## Volume per atom and bulk modulus of crystals that contain gold

The volume per atom and bulk modulus given here for 14 crystals that contain gold were obtained by calculation, with MACE-MPA-0 as the method and MACE as the code.

```
crystal	structure	volume per atom (Å³)	bulk modulus (GPa)
Au3Pt3WMo	I4mm	16.73	195.8
Cr2AuRuO4	C2/m	12.32	163.9
CoAuSi2	Pmn2_1	14.07	157.2
Al3In3Co2Au2	Pm	17.86	102.8
Au8SO3	P-42m	19.48	75.5
GdAuSb2	P4/nmm	24.77	70.7
Zr4CuAuSe8	F-43m	24.54	68.6
Mg2AuAs	Heusler	19.01	68.1
YAlAu	half-Heusler	24.50	64.1
NiAuPb4	I422	24.57	59.0
Ga3Au	Amm2	18.85	49.0
Cu5AuI6	P3m1	29.15	37.5
Au2Se3	Fdd2	25.91	31.9
NaAuBrCl	R3m	30.62	22.9
```

Of the crystals in the table, Au3Pt3WMo has the highest bulk modulus, at 195.8 GPa, and NaAuBrCl the lowest bulk modulus, at 22.9 GPa. For most pairs of crystals in the table, the one whose bulk modulus is higher has the smaller volume per atom. Not every pair fits the tendency. The bulk modulus of GdAuSb2 (70.7 GPa) is higher than that of Ga3Au (49.0 GPa), but the volume per atom of GdAuSb2, 24.77 Å³, is larger than the 18.85 Å³ found for Ga3Au.